For 11 crystals of space group P4_2/nmc, the band gaps were computed with mBJ in VASP. The table shows them. The crystal structures had been relaxed with PBEsol before these calculations. The mean atomic mass column comes from the formula, not from the calculations.

```
crystal	band gap (eV)	mean atomic mass (u)
Mg4OF6	8.546	20.7
HfSe2	0.884	112.1
HfO2	6.403	70.2
NaBH4	9.117	6.3
ZrSe2	0.849	83.1
TiO2	3.482	26.6
ZrO2	5.034	41.1
Ca4OF6	8.144	26.4
NaAlH4	6.420	9.0
NaGaH4	6.038	16.1
Zn3P2	1.274	51.6
```

There is a tendency for the mean atomic mass to be lower in crystals whose band gap is larger. Not every pair follows the tendency. HfO2 has a larger band gap than TiO2 (6.403 eV against 3.482 eV), yet its mean atomic mass of 70.2 u is higher than the 26.6 u of TiO2. With one element replaced by the next down its group, the band gap falls throughout: NaBH4 9.117 eV, NaAlH4 6.420 eV, NaGaH4 6.038 eV.